This page collects the calculated maximum gap near the Fermi level, defect formation energy and outward shift of the neighbours of 10 nitrogen vacancies, obtained with r2SCAN in VASP.

```
crystal    crystal structure                                               defect  max. gap near the Fermi level (eV)  defect formation energy (eV)  mean outward shift of neighbours (Å)
Ga3In2N5                 R3m            N vacancy (site 2 of 5), cell of 29 atoms                                0.91                           3.1                                -0.024
Ga4InN5                  I-4           N vacancy (next to 4 Ga), cell of 29 atoms                                2.10                           4.2                                -0.009
MgGeN2                   R3m  N vacancy (next to 3 Ge and 1 Mg), cell of 27 atoms                                0.88                           3.1                                -0.002
AlN              zinc blende                          N vacancy, cell of 31 atoms                                3.02                           3.4                                 0.006
YSc3In2N6               Amm2  N vacancy (next to 1 In and 5 Sc), cell of 23 atoms                                1.00                           3.8                                 0.041
Sc5Al3N8               P-6m2            N vacancy (site 4 of 5), cell of 47 atoms                                1.30                           4.0                                 0.044
Sc4InN5                 R-3m            N vacancy (site 3 of 3), cell of 29 atoms                                0.55                           2.5                                 0.048
Y2ScAlN4                 R3m            N vacancy (next to 6 Y), cell of 31 atoms                                0.48                           4.4                                 0.049
ScAlN2                P4/mmm  N vacancy (next to 2 Al and 4 Sc), cell of 31 atoms                                0.71                           4.2                                 0.055
Sc5InN6                P-3m1            N vacancy (site 1 of 3), cell of 47 atoms                                0.24                           4.1                                 0.074
```

The outward shift of the neighbours ranges from -0.024 Å for the N vacancy in Ga3In2N5 to 0.074 Å for the N vacancy in Sc5InN6. In most cases, a crystal with a larger outward shift of the neighbours has a smaller maximum gap near the Fermi level. The N vacancy in AlN and the N vacancy in Ga3In2N5 are an exception. With 0.006 Å against -0.024 Å, the N vacancy in AlN has the larger outward shift of the neighbours, yet its maximum gap near the Fermi level of 3.02 eV is larger than the 0.91 eV of the N vacancy in Ga3In2N5. The defects are neutral, and their energies are for atoms exchanged with the pure elements.